The following table covers 18 point defects in crystals that contain nickel. The change in volume per atom, maximum atomic spin moment and density of states near the Fermi level given there were calculated in the unnamed plane-wave code with PBEsol.

```
crystal    crystal structure                      defect  change in volume (%)  max. spin moment of an atom (μB)  DOS within 0.4 eV of the Fermi level (states/eV per atom)
Ni3Pt4                    Cm                    16.7% Ag                   3.1                              0.75                                                      1.383
Ni7Pt                   C2/m                    7.14% Pd                   2.4                              0.75                                                      1.497
FeNiPt2               P4/mmm  Au-doped, cell of 32 atoms                   1.7                              3.20                                                      0.967
FeNi                  P4/mmm  Pt-doped, cell of 32 atoms                   1.6                              2.63                                                      0.807
FeNi3             Cu3Au type   W-doped, cell of 32 atoms                   1.4                              2.86                                                      0.930
Ni                       fcc  Re-doped, cell of 27 atoms                   1.3                              0.67                                                      1.490
MnNi               CsCl type  Zn-doped, cell of 32 atoms                   0.5                              3.42                                                      0.784
Fe2NiB3                 Cmcm                    12.5% Mn                   0.4                              1.31                                                      0.601
Al2NiO4               spinel  Zn-doped, cell of 28 atoms                   0.2                              1.54                                                      0.338
Ni3Pt2Ru                C2/m                    8.33% Cu                   0.2                              0.48                                                      1.487
Al5Ni3                  C2/m                    16.7% Fe                   0.2                              1.47                                                      0.507
Mn2CoNi9              P4/mmm   V-doped, cell of 48 atoms                  −0.1                              3.27                                                      1.134
NiAg2O2                 R-3m                     7.14% N                  −0.2                              0.34                                                      0.474
Sc5Co4Ni              P4/mmm  Fe-doped, cell of 40 atoms                  −0.2                              0.47                                                      0.587
NiGe                    Pnma                      25% Fe                  −0.6                              0.83                                                      0.379
Ni3O8                    R-3   N-doped, cell of 33 atoms                  −0.7                              1.05                                                      0.453
NbNi3                   Pmmn  Fe-doped, cell of 32 atoms                  −1.3                              2.75                                                      0.723
MnFeNi5Pt               Immm  Co-doped, cell of 32 atoms                  −1.7                              3.12                                                      0.877
```

Of the crystals in the table, Zn-doped MnNi has the largest maximum atomic spin moment, at 3.42 μB, and NiAg2O2 with 7.14% N has the smallest maximum atomic spin moment, at 0.34 μB. There is no evident connection between the maximum atomic spin moment and the density of states near the Fermi level among these crystals.